Results for crystals of space group P-6m2: mean nearest-neighbour distance and density

Below are 16 crystals of space group P-6m2. Their mean nearest-neighbour distance and density come from calculations with PET-OMat-S, run in UPET 0.3.1.

```
crystal,mean nearest-neighbour distance (Å),density (g/cm³)
Ti4MoN5,2.13,6.01
TaNb4P5,2.55,7.27
KSrCO3F,1.85,2.92
MgCo6Si2Ge4,2.41,7.25
In2CoNiCu2,2.56,8.99
Cs3HBr2,3.54,3.41
CoNi2Ru,2.50,9.79
La2MoN2O2,2.26,6.54
TaW2C3,2.21,14.87
Fe2SiGe,2.41,6.45
In2CuSnO6,2.03,6.50
TaNbCo4,2.50,11.15
Ti4AlSiC2,2.28,4.17
LaZnAg,2.93,7.23
NbW2C3,2.11,10.94
Au3Sb,2.92,14.58
```

The highest density in this set belongs to TaW2C3, and the lowest density belongs to KSrCO3F. Their values are 14.87 g/cm³ and 2.92 g/cm³. The mean nearest-neighbour distance and the density show no clear relation in this table.